For 14 crystals that contain hydrogen, the mean nearest-neighbour distance and band gap were calculated at the r2SCAN level using VASP. The results are collected in the following table.

| crystal | mean nearest-neighbour distance (Å) | band gap (eV) |
|---|---|---|
| AcH2 (fluorite) | 2.5607 | 0.00 |
| CaMgH4 (P4/mmm) | 2.1556 | 0.00 |
| LiCdH2 (P4/mmm) | 2.0939 | 0.00 |
| Zr4H3F (I-42m) | 2.0503 | 0.00 |
| ZrH (P4_2/mmc) | 2.0445 | 0.00 |
| Zr4HF3 (I-42m) | 2.0442 | 0.00 |
| HfH2 (fluorite) | 2.0317 | 0.00 |
| NaCuTe2H2 (Pccm) | 2.0048 | 1.53 |
| Li4PH (I4_1/a) | 1.9947 | 1.56 |
| ZnAuH2 (P4/mmm) | 1.9272 | 0.00 |
| NiH (rock salt) | 1.8406 | 0.00 |
| KHO (R3m) | 1.4918 | 4.18 |
| CaH2CClO3 (C2/m) | 1.4135 | 4.02 |
| FeH2SO5 (C2/c) | 1.3748 | 1.13 |

- The largest mean nearest-neighbour distance in the table belongs to AcH2, with 2.5607 Å. The smallest belongs to FeH2SO5, with 1.3748 Å.
- As a rule, though not without exception, a crystal with a larger mean nearest-neighbour distance has a smaller band gap.
- Compare NaCuTe2H2 and NiH: the mean nearest-neighbour distance is 2.0048 Å for NaCuTe2H2 and 1.8406 Å for NiH, so NaCuTe2H2 has the larger mean nearest-neighbour distance. Its band gap, however, is larger: 1.53 eV against 0.00 eV.
- The tendency fails for Li4PH and FeH2SO5 too. Although the mean nearest-neighbour distance of Li4PH, 1.9947 Å, is larger than that of FeH2SO5, 1.3748 Å, the band gap of Li4PH, 1.56 eV, is larger than that of FeH2SO5, 1.13 eV.